This table collects r2SCAN results for the density and lattice parameter a of 11 crystals of space group P-4m2 that contain bismuth. I performed the calculations with the unnamed plane-wave code. Unlike the other columns, the mean atomic mass requires no calculation and is derived from the formula alone.

\begin{tabular}{lrrr}
\hline
crystal & mean atomic mass (u) & density (g/cm³) & a (Å) \\
\hline
Ba3Ca3InBiO2 & 88.8 & 5.25 & 5.21 \\
Ba3Ca3AlBiO2 & 80.0 & 4.82 & 5.18 \\
Ba3Ca3GaBiO2 & 84.3 & 5.17 & 5.14 \\
Tl6BiSb5 & 170.3 & 7.42 & 4.76 \\
In6BiSb5 & 125.6 & 5.83 & 4.66 \\
AlGaBi2 & 128.7 & 6.63 & 4.51 \\
Al2GaBiSb4 & 102.5 & 5.24 & 4.43 \\
Al6BiSb5 & 81.6 & 4.53 & 4.39 \\
Ga6BiSb5 & 103.0 & 5.83 & 4.36 \\
Al2BiAs & 84.5 & 5.16 & 4.25 \\
BiSbO4 & 65.8 & 8.54 & 3.62 \\
\hline
\end{tabular}

The density does not follow the lattice parameter a in any clear way here. I find a mean lattice parameter a of 5.18 Å for the 3 crystals that contain calcium, and of 4.37 Å for all others.

Whether all of these crystals can actually be made is not addressed by the calculations, and some of them exist only on paper.